# Computed mean nearest-neighbour distance and formation energy for crystals that contain selenium

We calculated the mean nearest-neighbour distance and formation energy of 11 crystals that contain selenium with r2SCAN+D4, running the calculations in the unnamed code. The table gathers the results. Unlike the other values, the mean atomic mass is simply worked out from the formula of each crystal.

```
crystal	mean nearest-neighbour distance (Å)	formation energy (eV/atom)	mean atomic mass (u)
Al4Se3S (P3m1)	2.41	-0.874	47.11
AlSe (Pnnm)	2.43	-0.746	52.98
Ga4Se3S (P3m1)	2.42	-0.711	68.48
Zn5CdSe6 (P3m1)	2.46	-0.806	76.09
Cd2SeS (I-42d)	2.57	-0.799	83.96
GaInSe2 (P6_3mc)	2.56	-0.645	85.62
In4Se3S (P3m1)	2.62	-0.686	91.03
InSe (Pnnm)	2.64	-0.645	96.90
In6Te2Se3S (Cm)	2.64	-0.604	101.09
BeCd5Te4Se2 (P3m1)	2.65	-0.545	103.28
Bi8Te3SeO8 (C2/m)	2.53	-1.016	113.08
```

There is a tendency here, though not a strict law. A larger mean nearest-neighbour distance generally goes with a higher formation energy. The trend breaks for Bi8Te3SeO8 and Ga4Se3S: Bi8Te3SeO8 has a larger mean nearest-neighbour distance (2.53 Å, against 2.42 Å for Ga4Se3S), but the formation energy of Bi8Te3SeO8 is lower, at -1.016 eV/atom against -0.711 eV/atom. Group the crystals by whether they contain indium. The 4 that do have a mean formation energy of -0.645 eV/atom, the others one of -0.785 eV/atom. In Al4Se3S -0.874 eV/atom, Ga4Se3S -0.711 eV/atom, In4Se3S -0.686 eV/atom, a single element is replaced by the next one down its group each time, and the formation energy goes up with each replacement. For formation energy, the table runs from -1.016 eV/atom for Bi8Te3SeO8 up to -0.545 eV/atom for BeCd5Te4Se2.